Computed values of longitudinal speed of sound and lattice parameter a for crystals of space group Imm2 that contain carbon

For 8 crystals of space group Imm2 that contain carbon, the longitudinal speed of sound and lattice parameter a were obtained from MACE-MPA-0 calculations carried out with MACE 0.3.16, and the results are collected in the following table.

| crystal | longitudinal speed of sound (km/s) | a (Å) |
|---|---|---|
| Hf2GeC | 3.67 | 3.1493 |
| Ge5Sn3C2 | 4.14 | 3.8120 |
| ZrSi4Ge4C | 5.04 | 3.7447 |
| Si5Ge4C | 5.54 | 3.6611 |
| TaVWC3 | 6.68 | 3.0660 |
| Hf2Ti3C2N3 | 7.66 | 3.1333 |
| Ti3Nb2C2N3 | 8.79 | 3.0874 |
| SiC | 9.93 | 3.0582 |

The longitudinal speed of sound ranges from 3.67 km/s for Hf2GeC to 9.93 km/s for SiC. As a rule, those crystals whose lattice parameter a is larger have a longitudinal speed of sound that is lower. An exception is ZrSi4Ge4C compared with Hf2GeC. Its lattice parameter a is larger: 3.7447 Å versus 3.1493 Å. Its longitudinal speed of sound is higher: 5.04 km/s versus 3.67 km/s. With lattice parameters a of 3.1493 Å and 3.1333 Å, Hf2GeC and Hf2Ti3C2N3 are almost alike in this respect, whereas their longitudinal speeds of sound, 3.67 km/s and 7.66 km/s, are clearly apart. A mean longitudinal speed of sound of 4.60 km/s is found for the 4 entries that contain germanium, against 8.27 km/s for the rest of the table.